### Table: density and minimum direct gap of crystals of two elements

Values of density and minimum direct gap were calculated for 11 crystals of two elements using PBE in GPAW and are tabulated here. The densities here tend to be slightly low, since PBE usually gives volumes slightly above measured values.

```
crystal    structure  density (g/cm³)  minimum direct gap (eV)
Bi2O3           R-3c             9.19                    2.633
GeO2        I4_1/amd             5.32                    2.452
SnF2        fluorite             5.10                    3.440
Zn3P2           Ia-3             4.56                    0.389
SiGe2           C2/m             4.23                    0.723
Al2Se3          C2/m             4.23                    0.762
SiGe            Ama2             3.79                    0.407
MgTe     zinc blende             3.67                    2.355
GeO2          P6_322             3.16                    3.215
AlP             Pa-3             2.51                    1.067
NaSi        I4_1/acd             1.32                    0.905
```

Sorting by minimum direct gap does not produce any recognizable order in the density. Bi2O3 shows the highest density in the table (9.19 g/cm³). The lowest density belongs to NaSi (1.32 g/cm³).